Formation energy, shear modulus and mean nearest-neighbour distance of crystals that contain aluminium

Below are formation energy, shear modulus and mean nearest-neighbour distance for 9 crystals that contain aluminium. All numbers come from PET-OMat-S calculations run in UPET 0.3.1.

| crystal | structure | formation energy (eV/atom) | shear modulus (GPa) | mean nearest-neighbour distance (Å) |
|---|---|---|---|---|
| Al4CoNi2Rh | Imma | −0.715 | 55.77 | 2.509 |
| Al3As2P | C222_1 | −0.527 | 41.60 | 2.423 |
| Al9Co4Ni2 | R3 | −0.505 | 76.18 | 2.432 |
| ZnAl2FeNi2 | Pm | −0.403 | 66.12 | 2.469 |
| Al6CoNiRu | P-3m1 | −0.349 | 39.12 | 2.458 |
| Ti2Al5Ag | Amm2 | −0.295 | 62.23 | 2.773 |
| Al2In5As3P4 | R3m | −0.287 | 30.75 | 2.539 |
| AlIn3SbAsP2 | Pmm2 | −0.230 | 28.60 | 2.552 |
| AlGaIn2Sb2As2 | P1 | −0.187 | 25.80 | 2.604 |

- Of all entries, Al9Co4Ni2 has the highest shear modulus (76.18 GPa) and AlGaIn2Sb2As2 the lowest (25.80 GPa).
- Crystals with a higher shear modulus mostly have a lower formation energy, though not in every case.
- Compare Al9Co4Ni2 with Al4CoNi2Rh. The shear modulus of Al9Co4Ni2 is 76.18 GPa, that of Al4CoNi2Rh 55.77 GPa, and yet the formation energy of Al9Co4Ni2 (−0.505 eV/atom) is higher than that of Al4CoNi2Rh (−0.715 eV/atom).
- Compare ZnAl2FeNi2 with Al3As2P as well. The shear modulus of ZnAl2FeNi2 is higher (66.12 GPa vs 41.60 GPa), while the formation energy of ZnAl2FeNi2 is higher (−0.403 eV/atom vs −0.527 eV/atom).
- Mean shear modulus: 28.38 GPa for the 3 crystals that contain indium, 56.84 GPa for all others.